Calculations with LDA in VASP 6.6.1 gave the mean nearest-neighbour distance, density, maximum zone-centre phonon frequency without LO shift and Fermi velocity of 9 crystals that contain gold, which are listed in the table.

```
crystal            mean nearest-neighbour distance (Å)  density (g/cm³)  max. phonon at Γ, no LO shift (cm⁻¹)  mean Fermi velocity (×10⁵ m/s)
Li2AuPd (Heusler)                                2.547           10.359                                455.71                            11.0
Co2AuSn (P4/mmm)                                 2.636           13.166                                246.06                             1.9
AuMo (CsCl type)                                 2.750           15.186                                114.59                             3.5
AuHgPd2 (Heusler)                                2.750           15.822                                175.11                             8.1
CuAu2Sn (Heusler)                                2.798           14.180                                133.34                             9.4
Ag2Au (CdI2 type)                                2.822           14.070                                174.65                            13.2
AuSn2 (fluorite)                                 2.870            9.915                                108.27                             9.6
Au3Sn (P-6m2)                                    2.881           15.993                                142.15                            11.3
Zr2Au (I4/mmm)                                   2.932           10.468                                214.57                             4.4
```

Knowing the maximum zone-centre phonon frequency without LO shift of a crystal here gave no clear indication of its density. The density was highest for Au3Sn and lowest for AuSn2, with values of 15.993 g/cm³ and 9.915 g/cm³.